**Calculated minimum optical phonon frequency and density of crystals of space group R3m that contain phosphorus**

This table gives calculated minimum optical phonon frequency and density for 12 crystals of space group R3m that contain phosphorus. The calculations used r2SCAN and were run in the unnamed code.

\begin{tabular}{lrr}
\hline
crystal & min. optical phonon at Γ (cm⁻¹) & density (g/cm³) \\
\hline
B4P3N & 179 & 3.03 \\
Al2PN & 161 & 2.73 \\
GaB4AsP4 & 88 & 3.80 \\
Ga3B2P5 & 69 & 3.83 \\
AlGa3P4 & 69 & 3.68 \\
Ga4SbAsP2 & 44 & 4.87 \\
Al3In2As3P2 & 42 & 4.13 \\
Ga5SbAs3P & 41 & 5.15 \\
Al7Sb2As4P & 37 & 3.72 \\
In4SbAsP2 & 32 & 5.19 \\
Ga7Sb2As4P & 32 & 5.23 \\
GaIn3Sb2P2 & 32 & 5.20 \\
\hline
\end{tabular}

Where the minimum optical phonon frequency is higher, the density is usually lower. Ga4SbAsP2 and Al7Sb2As4P are an exception. Ga4SbAsP2 has a higher minimum optical phonon frequency than Al7Sb2As4P (44 cm⁻¹ and 37 cm⁻¹), but a higher density (4.87 g/cm³ and 3.72 g/cm³). The 6 crystals that contain antimony have a mean density of 4.89 g/cm³, the rest one of 3.53 g/cm³. By density, Ga7Sb2As4P comes out on top with 5.23 g/cm³ and Al2PN at the bottom with 2.73 g/cm³.